This entry covers 7 crystals that contain potassium. Their effective hole mass and band gap come from rSCAN calculations run in GPAW.

| crystal | hole mass (mₑ) | band gap (eV) |
|---|---|---|
| KNbSe3 (R3m) | 0.510 | 0.34 |
| KLuS2 (R-3m) | 0.526 | 2.70 |
| KYS2 (R-3m) | 0.596 | 2.72 |
| KNbS3 (R3m) | 0.655 | 0.73 |
| KInS2 (R-3m) | 0.713 | 2.49 |
| KH (rock salt) | 1.181 | 3.82 |
| KLi7O4 (P-43m) | 3.297 | 4.55 |

The band gap ranges from 0.34 eV for KNbSe3 up to 4.55 eV for KLi7O4. In general, where the effective hole mass is larger, the band gap is larger too, with some exceptions. It does not hold for KNbS3 and KLuS2. Here the crystal with the larger effective hole mass, KNbS3 (0.655 mₑ against 0.526 mₑ), is also the one whose band gap is smaller (0.73 eV against 2.70 eV).